Survey of crystals of space group Pa-3: elastic constant C11, Debye temperature and mean nearest-neighbour distance

For 13 crystals of space group Pa-3, the elastic constant C11, Debye temperature and mean nearest-neighbour distance were calculated with MACE-MPA-0, using MACE. The table collects the results.

```
crystal,C11 (GPa),elastic Debye temperature (K),mean nearest-neighbour distance (Å)
PdTe2,90.5,192.1,2.7708
PtSb2,172.6,247.3,2.7161
AlSb,79.8,248.4,2.6801
PtSe2,144.3,222.0,2.5688
PdSe2,100.7,226.9,2.4967
PtAs2,261.7,329.6,2.4708
AlP,137.5,501.5,2.3281
SnP2,112.9,329.5,2.3269
PtP2,392.1,454.9,2.2688
HfO2,413.3,474.2,2.1109
NbO2,346.7,467.5,2.0950
TaO2,411.2,377.9,2.0824
IrO2,406.1,481.7,2.0292
```

Of all entries, HfO2 shows the highest elastic constant C11 and AlSb the lowest elastic constant C11. As a rule, though not without exceptions, a higher elastic constant C11 goes with a smaller mean nearest-neighbour distance in this table. PtSb2 and PdSe2 go against the tendency. With 172.6 GPa against 100.7 GPa, the elastic constant C11 of PtSb2 is higher, while its mean nearest-neighbour distance, 2.7161 Å, is larger than that of PdSe2, 2.4967 Å. The trend also fails for PtSe2 relative to SnP2. Although its elastic constant C11 is higher (144.3 GPa versus 112.9 GPa), PtSe2 has a mean nearest-neighbour distance of 2.5688 Å, which is larger than the 2.3269 Å of SnP2. Among the 4 crystals that contain oxygen, the mean elastic constant C11 is 394.3 GPa. The other crystals give a mean of 165.8 GPa. In the series PtP2 392.1 GPa, PtAs2 261.7 GPa, PtSb2 172.6 GPa, only one element changes, moving down its group, and each step lowers the elastic constant C11.